Listed below are 8 crystals of four elements with their formation energy, net spin moment per atom and volume per atom, as computed with PBE+U in VASP.

```json
[
  {"crystal": "Gd2GaSbO7 (Imma)", "formation energy (eV/atom)": -2.957, "net moment per atom (μB)": 1.27, "volume per atom (Å³)": 12.76},
  {"crystal": "Sr4Cr3WO12 (P4/mmm)", "formation energy (eV/atom)": -2.750, "net moment per atom (μB)": 0.10, "volume per atom (Å³)": 12.33},
  {"crystal": "VMnO2F2 (Ama2)", "formation energy (eV/atom)": -2.671, "net moment per atom (μB)": 1.00, "volume per atom (Å³)": 12.14},
  {"crystal": "RbSr2V3O10 (P4/mmm)", "formation energy (eV/atom)": -2.666, "net moment per atom (μB)": 0.00, "volume per atom (Å³)": 13.37},
  {"crystal": "LiNbFeO4 (P4_322)", "formation energy (eV/atom)": -2.506, "net moment per atom (μB)": 0.00, "volume per atom (Å³)": 11.82},
  {"crystal": "Zn4CrGaO7 (P6_3/mmc)", "formation energy (eV/atom)": -1.969, "net moment per atom (μB)": 0.23, "volume per atom (Å³)": 11.71},
  {"crystal": "VTlSbO4 (P4_322)", "formation energy (eV/atom)": -1.680, "net moment per atom (μB)": 0.00, "volume per atom (Å³)": 16.35},
  {"crystal": "Rb3CoPdO4 (Cmcm)", "formation energy (eV/atom)": -1.409, "net moment per atom (μB)": 0.00, "volume per atom (Å³)": 19.38}
]
```

Where the net spin moment per atom is larger, the formation energy is mostly lower. Although Zn4CrGaO7 has a larger net spin moment per atom than RbSr2V3O10 (0.23 μB and 0.00 μB), its formation energy of -1.969 eV/atom is higher than the -2.666 eV/atom of RbSr2V3O10.